Comparing point defects in crystals that contain iron by maximum atomic spin moment, density of states near the Fermi level and defect formation energy

The table below lists the maximum atomic spin moment, density of states near the Fermi level and defect formation energy of 6 point defects in crystals that contain iron. All values were calculated with PBEsol in VASP 6.6.1.

```
crystal    crystal structure                                                                        defect  max. spin moment of an atom (μB)  DOS within 0.4 eV of the Fermi level (states/eV per atom)  defect formation energy (eV)
FeCo2NiB2                 Cm                                           Co-on-Ni antisite, cell of 36 atoms                             1.909                                                       1.02                        -0.137
Fe3P                     I-4                    P-on-Fe antisite (next to 12 Fe and 2 P), cell of 32 atoms                             2.120                                                       0.96                         1.843
FeCo                  P4/mmm  Fe-on-Co antisite, −3.6% biaxial strain in the (001) plane, cell of 32 atoms                             2.643                                                       0.81                         0.021
Fe6PdPt               P4/mmm                             Pd-on-Fe antisite (site 2 of 2), cell of 32 atoms                             2.671                                                       1.11                        -0.239
Fe3Co2Ni              P4/mmm                                           Co-on-Ni antisite, cell of 24 atoms                             2.704                                                       1.01                        -0.228
Cr2FeS4               spinel                                                  Cr vacancy, cell of 27 atoms                             2.934                                                       0.54                         2.410
```

As a general tendency, the defect formation energy and the density of states near the Fermi level move in opposite directions: crystals whose defect formation energy is higher usually have a lower density of states near the Fermi level. The Co-on-Ni antisite in Fe3Co2Ni and the Co-on-Ni antisite in FeCo2NiB2 are one counterexample. The defect formation energy of the Co-on-Ni antisite in FeCo2NiB2 (-0.137 eV) is higher than that of the Co-on-Ni antisite in Fe3Co2Ni (-0.228 eV), but the density of states near the Fermi level of the Co-on-Ni antisite in FeCo2NiB2 (1.02 states/eV per atom) is higher than that of the Co-on-Ni antisite in Fe3Co2Ni (1.01 states/eV per atom). If only the 3 crystals that contain cobalt are considered, the mean defect formation energy is -0.115 eV. The remaining crystals give a mean of 1.338 eV. Each defect is treated as neutral, and its energy is taken with the pure elements as the source and destination of the exchanged atoms.